**Band gaps of crystals of space group P1 from calculation**

The following table reports calculated band gaps for 7 crystals of space group P1, obtained with LDA in VASP. The structures entering the calculations were taken from an earlier relaxation with PBEsol. The mean atomic mass is included for reference and is fixed by the formula, independent of the calculations.

```
crystal      band gap (eV)  mean atomic mass (u)
GaIn3Te3S             0.00                103.63
Ba2AsPBr2             0.00                 90.06
Ge4Sn2TeSe5           0.21                 87.53
Co3Cu2Ag2Rh           0.00                 77.82
Zn6AlGa2BN8           0.88                 37.87
Si3GeP4SeO            0.67                 37.58
ScAlGa2O6             3.03                 30.74
```

For the majority of entries, a crystal whose mean atomic mass is higher than that of another has a smaller band gap. This trend is not without exceptions. Ge4Sn2TeSe5 has a higher mean atomic mass than Co3Cu2Ag2Rh (87.53 u against 77.82 u), yet its band gap is larger (0.21 eV against 0.00 eV). The mean band gap is 1.30 eV among the 3 crystals that contain gallium and 0.22 eV among the remaining ones. It is well established that LDA tends to give band gaps smaller than those measured.